# Change in volume per atom, substitution energy and distance to the site's neighbours of nitrogen-doped crystals

I calculated the change in volume per atom, substitution energy and distance to the site's neighbours of 11 nitrogen-doped crystals with SevenNet-0, running SevenNet, and set out the values in the table below.

| crystal | crystal structure | defect | change in volume (%) | substitution energy (eV) | mean distance to neighbours (Å) |
|---|---|---|---|---|---|
| Al3GaO6 | Cm | N-doped, cell of 40 atoms | 1.112 | 5.2 | 1.99 |
| Si3SnO8 | Cmmm | N-doped, cell of 48 atoms | 0.804 | 4.7 | 1.87 |
| TaAlO4 | C2/m | N-doped, cell of 36 atoms | 0.582 | 4.8 | 1.97 |
| RhO2 | P4_2/mnm | N-doped, cell of 24 atoms | 0.375 | 3.1 | 1.93 |
| Ba2HfTiO6 | Amm2 | N-doped, cell of 40 atoms | 0.280 | 4.8 | 1.84 |
| Mg4Zn3O7 | C2/m | N-doped, cell of 42 atoms | 0.222 | 4.2 | 2.11 |
| MgZnO2 | C2/m | N-doped, cell of 32 atoms | 0.191 | 4.2 | 2.13 |
| Ba2TiSnO6 | Pmm2 | N-doped, cell of 40 atoms | 0.137 | 4.8 | 1.80 |
| IrO2 | P4_2/mnm | N-doped, cell of 24 atoms | 0.119 | 3.0 | 1.94 |
| HfC | I4/mmm | N-doped, +0.5% biaxial strain in the (001) plane, cell of 32 atoms | −0.215 | −2.1 | 2.32 |
| Cu2GeS3 | Imm2 | N-doped, cell of 30 atoms | −3.343 | 1.6 | 1.91 |

The highest substitution energy in the table belongs to N-doped Al3GaO6 and the lowest to N-doped HfC. By and large, change in volume per atom and substitution energy move in the same direction in this table. A counterexample: N-doped RhO2 (change in volume per atom 0.375 %, substitution energy 3.1 eV) and N-doped Ba2TiSnO6 (change in volume per atom 0.137 %, substitution energy 4.8 eV). The change in volume per atom of N-doped RhO2 is larger, yet its substitution energy is lower. A further exception concerns N-doped Si3SnO8 and N-doped Ba2HfTiO6: N-doped Si3SnO8 has the larger change in volume per atom (0.804 % against 0.280 %), yet its substitution energy of 4.7 eV is lower than the 4.8 eV of N-doped Ba2HfTiO6. Each defect is taken as neutral, and atoms are exchanged with the pure elements when computing its energy.